The table lists density and mean nearest-neighbour distance for 14 crystals that contain ruthenium, calculated with r2SCAN in VASP 6.6.1. Unlike the other columns, mean atomic mass follows directly from the formula.

| crystal | structure | mean atomic mass (u) | density (g/cm³) | mean nearest-neighbour distance (Å) |
|---|---|---|---|---|
| Ta3Ru | Cmcm | 161.0 | 15.8 | 2.72 |
| PtRu3 | Imm2 | 124.6 | 14.8 | 2.65 |
| PtIrRuMo3 | Amm2 | 129.4 | 14.4 | 2.73 |
| NbCoIrRu | Pmmm | 111.3 | 13.4 | 2.67 |
| TiTaCo2Ru2 | Imm2 | 91.5 | 11.1 | 2.54 |
| In2Ru | Fddd | 110.2 | 10.0 | 2.79 |
| PdRuGe2 | Pmn2_1 | 88.2 | 9.6 | 2.48 |
| Ni5Ru3Si2Ge2 | P3m1 | 66.5 | 9.2 | 2.40 |
| Ru5Si4Ge | R-3m | 69.0 | 9.1 | 2.51 |
| RuMoCN | P6_3mc | 55.8 | 8.9 | 2.05 |
| In2Ru | P4/mmm | 110.2 | 8.7 | 2.74 |
| Co3RuSi3Ge | R3 | 54.3 | 7.7 | 2.33 |
| HfTiRu2O8 | P2/m | 46.4 | 7.0 | 1.98 |
| Sr2NbRuO6 | P4/mmm | 46.5 | 6.1 | 2.12 |

A higher mean atomic mass tends to go with a larger mean nearest-neighbour distance in this set. Compare Ta3Ru with In2Ru (Fddd): mean atomic mass 161.0 u and 110.2 u, mean nearest-neighbour distance 2.72 Å and 2.79 Å. Here the higher mean atomic mass comes with the smaller mean nearest-neighbour distance. The mean nearest-neighbour distance is largest for In2Ru (Fddd) at 2.79 Å and smallest for HfTiRu2O8 at 1.98 Å.